Below are 10 crystals of space group Cm that contain arsenic. Their mean nearest-neighbour distances come from PBEsol calculations run in SIESTA. The mean atomic mass is not a calculated result. It follows directly from the formula.

```
crystal       mean atomic mass (u)  mean nearest-neighbour distance (Å)
Ga2In3As2P3                     73                               2.4533
Ga3SbAsPN2                      58                               2.1237
Ga6As5P                         69                               2.4282
Ga4SbAs2P                       73                               2.4391
Ga5Sb4As                        91                               2.5898
AlGa3InSbAs4                    77                               2.5037
In4SbAs2P                       95                               2.6241
AlGaAsP                         51                               2.3956
Al4GaAs5                        55                               2.4730
Al4SbAs2P                       51                               2.4474
```

As a tendency, the crystals with the higher mean atomic masses are also those with the larger mean nearest-neighbour distances, with some exceptions. This does not hold for Ga4SbAs2P against Al4GaAs5. With 73 u its mean atomic mass is higher than the 55 u of Al4GaAs5, but its mean nearest-neighbour distance is smaller: 2.4391 Å compared with 2.4730 Å. The same holds for Ga3SbAsPN2 against Al4SbAs2P. With 58 u, the mean atomic mass of Ga3SbAsPN2 is higher than that of Al4SbAs2P (51 u), and still the mean nearest-neighbour distance of Ga3SbAsPN2, 2.1237 Å, is smaller than that of Al4SbAs2P, 2.4474 Å.